**On the minimum direct gap, electron affinity and ionisation energy of films with (110) faces**

In this section we turn to 18 films with (110) faces, whose minimum direct gap, electron affinity and ionisation energy were calculated with HSE06@PBE using GPAW 26.7.0 and are set out in the table below. It should be said that the structures were not relaxed in these calculations but had been relaxed beforehand with PBE.

```
crystal         crystal structure                     film  minimum direct gap (eV)  electron affinity (eV)  ionisation energy (eV)
RbKCl2(110)                P4/mmm                    9.8 Å                     5.98                    1.10                    7.08
AlAs(110)             zinc blende                   12.2 Å                     2.28                    4.03                    5.74
CsAu(110)               CsCl type                    9.3 Å                     1.92                    2.28                    4.03
SiS2(110)                   I-42d                    8.0 Å                     3.49                    4.06                    7.52
CaO(110)                rock salt                    5.1 Å                     2.84                    1.67                    4.51
ZnSe(110)             zinc blende                   10.1 Å                     2.67                    3.71                    6.38
Cd2TeSe(110)                    –   9 Å, Se at the surface                     1.72                    4.21                    5.92
SnS2(110)                   I-42d                   10.9 Å                     2.55                    4.80                    7.35
Cd3TeSe2(110)                   –  13 Å, Te at the surface                     1.54                    4.20                    5.74
ZrHfO4(110)                I4_1/a                    5.4 Å                     4.77                    1.90                    6.67
MgCdO2(110)                P4/mmm                    6.9 Å                     3.31                    3.61                    5.39
GeSe2(110)                  I-42d                    8.6 Å                     2.45                    4.36                    6.78
LiPN2(110)                  I-42d                    6.4 Å                     4.70                    2.43                    6.90
In2Ge2O7(110)                C2/m                   16.0 Å                     3.36                    5.60                    8.78
Ga2O3(110)                   C2/m                    9.0 Å                     3.44                    4.76                    8.20
K3GaP2(110)                  C2/c                   21.8 Å                     1.82                    2.22                    3.98
SnPb2S3(110)               I4/mmm                    6.0 Å                     1.99                    2.75                    4.74
BaSrCl2F2(110)               Imma                    4.3 Å                     6.87                    1.70                    8.51
```

Of the crystals listed, BaSrCl2F2(110) has the largest minimum direct gap, 6.87 eV, and Cd3TeSe2(110) the smallest, at 1.54 eV. The ionisation energy and the minimum direct gap tend to go together: where the ionisation energy is higher, the minimum direct gap is mostly larger as well. Compare Cd2TeSe(110) and CaO(110). Although the ionisation energy of Cd2TeSe(110) is higher (5.92 eV against 4.51 eV), its minimum direct gap (1.72 eV) is smaller than the 2.84 eV of CaO(110). In2Ge2O7(110) and RbKCl2(110) form another such case. The ionisation energy of In2Ge2O7(110) (8.78 eV) is higher than that of RbKCl2(110) (7.08 eV), and still the minimum direct gap of In2Ge2O7(110) is smaller, at 3.36 eV compared with 5.98 eV. With respect to ionisation energy, ZrHfO4(110) and GeSe2(110) are almost alike, at 6.67 eV and 6.78 eV, yet the minimum direct gap is 4.77 eV for the one and 2.45 eV for the other. Averaged over the 4 crystals that contain selenium, the minimum direct gap comes to 2.10 eV, compared with 3.52 eV for the remainder.